Results for crystals that contain oxygen: mean nearest-neighbour distance and maximum zone-centre phonon frequency without LO shift

Below are the calculated mean nearest-neighbour distance and maximum zone-centre phonon frequency without LO shift of 15 crystals that contain oxygen. The calculations used SevenNet-l3i5 as implemented in SevenNet 0.13.0.

| crystal | structure | mean nearest-neighbour distance (Å) | max. phonon at Γ, no LO shift (cm⁻¹) |
|---|---|---|---|
| VInSi2O8 | I-4m2 | 1.713 | 997.9 |
| ZnSi2O5 | Cmcm | 1.741 | 890.6 |
| TaOsSb2O8 | I-4 | 1.965 | 798.8 |
| SrTi2PbO6 | P4mm | 2.036 | 769.1 |
| Na3LiO2 | R-3m | 2.009 | 754.5 |
| KLaHf2O6 | Amm2 | 2.188 | 741.4 |
| Hf3TiO8 | I-42m | 1.981 | 717.3 |
| La2MgGeO6 | P4/mmm | 2.057 | 701.5 |
| La2ScGaO6 | C2/m | 2.092 | 677.5 |
| VAlCu4O8 | P2/m | 1.901 | 674.7 |
| YGa2InO6 | Cm | 1.968 | 651.9 |
| MgCuO2 | P-6m2 | 2.042 | 488.8 |
| Ba2TiCrO6 | P4/mmm | 2.167 | 473.5 |
| AuSbO2 | P4mm | 2.194 | 464.8 |
| Cu2SeO | R-3m | 2.272 | 250.5 |

In most pairs of crystals, the one with the larger mean nearest-neighbour distance has the lower maximum zone-centre phonon frequency without LO shift. The comparison of SrTi2PbO6 with VAlCu4O8 runs against the tendency: the mean nearest-neighbour distance of SrTi2PbO6 is larger (2.036 Å against 1.901 Å), whereas its maximum zone-centre phonon frequency without LO shift is higher (769.1 cm⁻¹ against 674.7 cm⁻¹).

The mean maximum zone-centre phonon frequency without LO shift is 471.3 cm⁻¹ for the 3 crystals that contain copper and 719.9 cm⁻¹ for all other entries. Among these crystals, VInSi2O8 has the highest maximum zone-centre phonon frequency without LO shift, 997.9 cm⁻¹, and Cu2SeO has the lowest, 250.5 cm⁻¹.

Whether every crystal considered here can be made is not something these calculations can establish, and some exist only on paper.